### Table: distance to the site's neighbours, change in volume per atom and maximum gap near the Fermi level of point defects in crystals that contain silicon

For 9 point defects in crystals that contain silicon, the distance to the site's neighbours, change in volume per atom and maximum gap near the Fermi level were calculated with GFN1-xTB using tblite, and the results are collected in the table below.

\begin{tabular}{lrrrrr}
\hline
crystal & crystal structure & defect & mean distance to neighbours (Å) & change in volume (\%) & max. gap near the Fermi level (eV) \\
\hline
Si7SnC8 & R3m & 14.3\% Ga & 2.0425 & 2.39 & 1.3 \\
SiC5 & P3m1 & Al-doped, +0.75\% biaxial strain in the (0001) plane, cell of 54 atoms & 1.8935 & 1.74 & 1.4 \\
Si5SnC6 & Cm & 8.33\% B & 2.0367 & 1.72 & 2.2 \\
SiC & Cmc2\_1 & 6.25\% In, +2\% biaxial strain in the (11-20) plane & 2.1905 & 1.11 & 2.0 \\
Si2GeC3 & P3m1 & 6.25\% Al & 2.0654 & 0.67 & 2.3 \\
Si & I4\_1/amd & In-doped, +1\% biaxial strain in the (001) plane, cell of 54 atoms & 2.6604 & 0.47 & 0.2 \\
Si5Ge3 & P-43m & Sb-doped, cell of 64 atoms & 2.6341 & 0.28 & 0.3 \\
Si4SnC5 & I-4m2 & Sb-doped, cell of 50 atoms & 2.1029 & 0.23 & 1.8 \\
SiGe & wurtzite & As-doped, cell of 48 atoms & 2.4841 & -0.52 & 0.5 \\
\hline
\end{tabular}

As the distance to the site's neighbours becomes larger, the change in volume per atom mostly becomes smaller, with some exceptions. Compare In-doped Si with Sb-doped Si4SnC5: In-doped Si has the larger distance to the site's neighbours (2.6604 Å against 2.1029 Å) but the larger change in volume per atom (0.47 % against 0.23 %). Of the crystals in the table, 6 contain carbon. Their mean change in volume per atom is 1.31 %, whereas that of the rest is 0.08 %.